Calculated volume per atom, density and formation energy for crystals of two elements

This table covers 10 crystals of two elements. Listed are volume per atom, density and formation energy, calculated at the PBEsol level with VASP 6.6.1.

```
crystal            volume per atom (Å³)  density (g/cm³)  formation energy (eV/atom)
AlC (P6_3/mmc)                   11.367             2.85                       0.473
Al3Ru2 (P6_3/mmc)                15.314             6.14                      -0.148
SiPb (CsCl type)                 22.833             8.56                       0.522
Ti2Cu3 (I4/mmm)                  13.393             7.10                      -0.080
Rb2Hg7 (P-3m1)                   29.390             9.89                      -0.224
LaCu (Pnma)                      23.488             7.16                      -0.136
AlAg (NiAs type)                 16.247             6.89                      -0.076
LiPd (WC type)                   13.481             6.98                      -0.399
Hf3Ge (Pm-3n)                    19.286            13.09                      -0.282
W3Sb7 (Im-3m)                    21.858            10.66                       0.133
```

Of all entries, Rb2Hg7 shows the largest volume per atom and AlC the smallest: 29.390 Å³ against 11.367 Å³. In most pairs of crystals, the one with the larger volume per atom also has the higher density. LaCu and Hf3Ge run against this tendency. LaCu has the larger volume per atom, 23.488 Å³ against 19.286 Å³, yet its density is lower: 7.16 g/cm³ against 13.09 g/cm³. The density follows from two quantities: the mean atomic mass in u and the volume per atom in Å³. Their ratio, times 1.6605, is the density in g/cm³. Mean volume per atom is 14.309 Å³ for the 3 crystals that contain aluminium and 20.533 Å³ for the rest.